## Table of band gaps for crystals that contain germanium

The values of band gaps in this table are calculated, not measured. They come from LDA runs in Elk 10.4.9 for 9 crystals that contain germanium. The crystal structures had been relaxed with rev-vdW-DF2 before these calculations. The mean atomic mass needs no calculation. The formula fixes it. The band gaps here come from LDA. Such values are usually smaller than measured ones.

| crystal | structure | band gap (eV) | mean atomic mass (u) |
|---|---|---|---|
| GeS | zinc blende | 0.00 | 52.34 |
| Ga4GeTe7 | P-3m1 | 0.00 | 103.73 |
| WGe2 | I4/mmm | 0.00 | 109.70 |
| GeP | P-3m1 | 0.00 | 51.80 |
| Ge2Sn2TeSe2S | Pm | 0.32 | 87.54 |
| GeTe | rock salt | 0.38 | 100.11 |
| Ge2NF | Aem2 | 0.42 | 44.57 |
| GeSnSeS | Pm | 0.55 | 75.59 |
| Ge4TeSe2S | Pm | 0.63 | 76.02 |

Split the table into the 3 crystals that contain selenium and the rest. The mean band gap is 0.50 eV for the first group and 0.13 eV for the second. The band gap and the mean atomic mass show no clear relation in this table.